**A table of surface energy, ionisation energy, electron affinity and band gap for films with (110) faces that contain nitrogen**

Using Quantum ESPRESSO 7.5 with PBEsol, the surface energy, ionisation energy, electron affinity and band gap of 8 films with (110) faces that contain nitrogen were calculated, and they are listed in the following table.

\begin{tabular}{lrrrrrr}
\hline
crystal & crystal structure & film & surface energy (J/m²) & ionisation energy (eV) & electron affinity (eV) & band gap (eV) \\
\hline
Sc2GaN3(110) & I4/mmm & 4.4 Å & 1.14 & 3.9 & 2.636 & 1.21 \\
YScN2(110) & P4/mmm & 4.7 Å & 1.04 & 2.8 & 2.562 & 0.28 \\
Y2ScInN4(110) & P4mm & 7.1 Å & 1.02 & 3.6 & 2.517 & 1.03 \\
Sc4GaN5(110) & C2/m & 5.9 Å & 2.68 & 3.5 & 2.406 & 1.09 \\
GaN(110) & zinc blende & 6.4 Å & 1.92 & 5.9 & 4.196 & 1.66 \\
Y2Sc3N5(110) & I4/mmm & 4.7 Å & 1.11 & 3.0 & 2.661 & 0.38 \\
AlN(110) & rock salt & 22.9 Å & 3.38 & 4.6 & 3.339 & 1.25 \\
BN(110) & zinc blende & 7.6 Å & 3.19 & 6.6 & 4.257 & 2.37 \\
\hline
\end{tabular}

As a tendency, the band gap increases with the surface energy, so crystals with a higher surface energy mostly show a larger band gap. Compared with Y2ScInN4(110), YScN2(110) has a higher surface energy (1.04 J/m² against 1.02 J/m²) but a smaller band gap (0.28 eV against 1.03 eV), which runs against the trend. The surface energy ranges from 1.02 J/m² for Y2ScInN4(110) to 3.38 J/m² for AlN(110).